Calculations with r2SCAN, run in GPAW, supplied the mean nearest-neighbour distance and band gap of the 19 crystals that contain oxygen collected in the table below. One column stands apart: the mean atomic mass is read off the formula, not obtained from the calculations.

```
crystal,structure,mean atomic mass (u),mean nearest-neighbour distance (Å),band gap (eV)
Cd2PbO4,Pbam,70.9,2.1999,0.309
ZrTaPb2O6,P4/mmm,78.3,2.1931,0.000
ZrO,P-62m,53.6,2.1797,0.000
NbInPb2O6,P4/mmm,71.8,2.1531,1.276
RuBiO3,R3c,71.6,2.1104,0.000
Sr2NiWO6,Fm-3m,51.4,2.0992,2.608
CrPbO3,cubic perovskite,61.4,2.0857,0.000
SrCaRu2O6,I-42m,42.6,2.0790,0.000
ZnCd3O4,P-43m,58.3,2.0591,0.165
Sc3Zn2InO8,R-3m,36.3,2.0483,3.565
Y2AlInO6,R3,41.6,2.0129,4.528
BaSrCu4O4,I-4m2,54.3,1.9815,1.972
ZnFe4NiO8,R3m,34.0,1.9584,0.694
Ba2SiO4,Pnma,52.4,1.9395,5.316
Ru3WO8,P2/m,51.3,1.9232,0.000
ZnGeO3,R3c,37.2,1.8955,2.353
TiGeO3,Amm2,33.7,1.8426,2.225
Ca3P2O8,R-3m,23.9,1.7209,6.264
KNO3,R3m,20.2,1.5594,3.562
```

KNO3 has the smallest mean nearest-neighbour distance in the table (1.5594 Å), and Cd2PbO4 the largest (2.1999 Å). In most cases, the crystals with the higher mean atomic mass are also the ones with the larger mean nearest-neighbour distance. Not every crystal follows suit. Although BaSrCu4O4 exceeds SrCaRu2O6 in mean atomic mass, with 54.3 u against 42.6 u, its mean nearest-neighbour distance of 1.9815 Å is smaller than that of SrCaRu2O6, which is 2.0790 Å. Also at odds with the trend are Ba2SiO4 and Sc3Zn2InO8. The mean atomic mass of Ba2SiO4 is higher (52.4 u against 36.3 u for Sc3Zn2InO8), and yet Sc3Zn2InO8 shows a mean nearest-neighbour distance of 2.0483 Å while that of Ba2SiO4 is 1.9395 Å, so it is Ba2SiO4 whose mean nearest-neighbour distance is smaller.